### Notes on mean nearest-neighbour distance and surface energy of films with (100) faces that contain bismuth

For 14 films with (100) faces that contain bismuth I calculated the mean nearest-neighbour distance and surface energy with PBEsol, using GPAW 26.7.0. The results are in the table.

```
crystal         crystal structure    film  mean nearest-neighbour distance (Å)  surface energy (J/m²)
CuAuBi(100)                P4/nmm   4.2 Å                               2.6583                  0.812
PtBi2(100)                 I4/mmm   5.1 Å                               2.8507                  0.792
Al3BiAs2(100)               I-4m2   8.3 Å                               2.4978                  0.619
NaBiS2(100)                  Fdd2   9.9 Å                               2.6828                  0.568
Sr4BiSb(100)                 I4mm   7.5 Å                               3.3742                  0.543
NbSi2BiO8(100)              I-4m2   6.8 Å                               1.7283                  0.510
InBi(100)                  P4/nmm   4.9 Å                               3.1592                  0.402
AuBiTe4(100)                 P2/m   5.9 Å                               2.8261                  0.364
Ba2Bi(100)                 I4/mmm   5.2 Å                               3.4809                  0.352
AgBiSCl2(100)                Cmcm   6.0 Å                               2.4837                  0.337
KZnBi(100)                 P4/nmm   4.7 Å                               2.9392                  0.307
BiAs(100)                    C2/m  10.8 Å                               2.7039                  0.290
NbBiTe4(100)               Pmn2_1   3.8 Å                               2.6691                  0.235
TaBiTe4(100)               Pmn2_1   3.9 Å                               2.6679                  0.223
```

Ba2Bi(100) has the largest mean nearest-neighbour distance in the table, 3.4809 Å, and NbSi2BiO8(100) has the smallest mean nearest-neighbour distance, 1.7283 Å. In this set, knowing the mean nearest-neighbour distance of a crystal tells me little about its surface energy. NaBiS2(100) and BiAs(100) have nearly the same mean nearest-neighbour distance (2.6828 Å and 2.7039 Å) but clearly different surface energies: 0.568 J/m² and 0.290 J/m².